Computed change in volume per atom and maximum gap near the Fermi level for point defects in crystals that contain indium

The values in the table below are the change in volume per atom and maximum gap near the Fermi level of 7 point defects in crystals that contain indium, calculated with PBE using the unnamed code.

| crystal | crystal structure | defect | change in volume (%) | max. gap near the Fermi level (eV) |
|---|---|---|---|---|
| YSc2InN4 | I-4m2 | Se-doped, cell of 32 atoms | 4.891 | 0.6 |
| In2O3 | Pbca | Zn-doped, cell of 40 atoms | -1.016 | 0.7 |
| ScAlInN3 | Cc | Sn-doped, cell of 36 atoms | 3.092 | 2.0 |
| AlInP2 | P3m1 | Mg-doped, cell of 32 atoms | 0.766 | 1.3 |
| Al2In2As3P | Fmm2 | 10% Hg | -0.167 | 0.6 |
| ScAlIn2N4 | P-42m | 12.5% Cd | 0.265 | 1.1 |
| GaInO3 | P6_3/mmc | Sn-doped, cell of 30 atoms | 3.420 | 0.8 |

The mean maximum gap near the Fermi level is 1.2 eV for the 4 crystals that contain aluminium and 0.7 eV for all the others. Between the change in volume per atom and the maximum gap near the Fermi level I can see no clear relation in this table.